Here are 11 films that contain oxygen. For each I give the minimum direct gap, ionisation energy and electron affinity as I calculated them at the HSE06@PBE level with GPAW. Before these calculations I had relaxed the crystal structures with PBEsol.

| crystal | crystal structure | film | minimum direct gap (eV) | ionisation energy (eV) | electron affinity (eV) |
|---|---|---|---|---|---|
| Sn3PbO8(010) | Cmmm | 10.3 Å | 1.47 | 8.420 | 7.03 |
| SnSiO4(010) | P2_1/c | 9.1 Å | 3.73 | 9.191 | 5.46 |
| SiGeO4(001) | P-42_1m | 11.1 Å | 2.78 | 7.824 | 5.04 |
| In2Si2O7(110) | C2/m | 5.2 Å | 4.05 | 8.659 | 4.71 |
| Bi2Se2O(100) | P4/nmm | 4.0 Å | 1.87 | 6.043 | 4.17 |
| AlAsN2O(010) | Cc | 8.7 Å | 3.57 | 7.286 | 3.73 |
| ZrHfO4(001) | – | 8 Å, O at the surface | 5.14 | 7.550 | 2.41 |
| Lu2O3(0001) | P-3m1 | 11.3 Å | 5.91 | 7.995 | 2.18 |
| SrWO4(001) | I4_1/a | 8.9 Å | 6.33 | 8.447 | 2.12 |
| Li2HfO3(010) | C2/c | 8.9 Å | 4.83 | 6.752 | 1.92 |
| CsCNO(100) | Pnma | 11.7 Å | 5.66 | 6.786 | 1.12 |

The spread in minimum direct gap is set by SrWO4(001), at 6.33 eV, and Sn3PbO8(010), at 1.47 eV. There is a loose tendency for crystals with a larger electron affinity to have a smaller minimum direct gap. I'd point out SnSiO4(010) and Bi2Se2O(100) as a counterexample. SnSiO4(010) has an electron affinity of 5.46 eV and Bi2Se2O(100) one of 4.17 eV, while their minimum direct gaps are 3.73 eV and 1.87 eV, so the minimum direct gap of SnSiO4(010) is larger.